# Calculated values of effective hole mass and minimum direct gap for crystals that contain aluminium

The table below lists the effective hole mass and minimum direct gap of 11 crystals that contain aluminium, which I calculated with GLLB-SC in GPAW. The crystal structures had been relaxed with PBEsol before these calculations. The mean atomic mass follows from the formula alone and is not a result of the calculations.

| crystal | hole mass (mₑ) | mean atomic mass (u) | minimum direct gap (eV) |
|---|---|---|---|
| ScAlN2 (R-3m) | 0.561 | 25.0 | 4.0 |
| Al2GaN3 (Cm) | 0.755 | 27.6 | 5.2 |
| YAl3N4 (C2/m) | 0.749 | 28.2 | 3.6 |
| Al4GaInP6 (C222) | 0.348 | 39.9 | 2.8 |
| Al3InP4 (Pm) | 0.433 | 40.0 | 2.9 |
| AlGa3P4 (I-42m) | 0.280 | 45.0 | 2.7 |
| Al2Ga2AsP3 (Pm) | 0.349 | 45.2 | 2.3 |
| Al4As3P (Cm) | 0.385 | 45.5 | 3.0 |
| Al4Sb3P (P-43m) | 0.244 | 63.0 | 1.7 |
| AlGa2As3 (I-4m2) | 0.170 | 65.2 | 1.6 |
| Al4Sb3As (Cm) | 0.233 | 68.5 | 1.7 |

As a rule, though with some exceptions, I find a larger effective hole mass for crystals whose minimum direct gap is larger. For ScAlN2 and YAl3N4, the trend is reversed: ScAlN2 has the larger minimum direct gap of the two (4.0 eV and 3.6 eV), but the effective hole mass of ScAlN2 (0.561 mₑ) is smaller than that of YAl3N4 (0.749 mₑ). The 3 crystals that contain nitrogen have a mean minimum direct gap of 4.3 eV, compared with 2.3 eV for the others.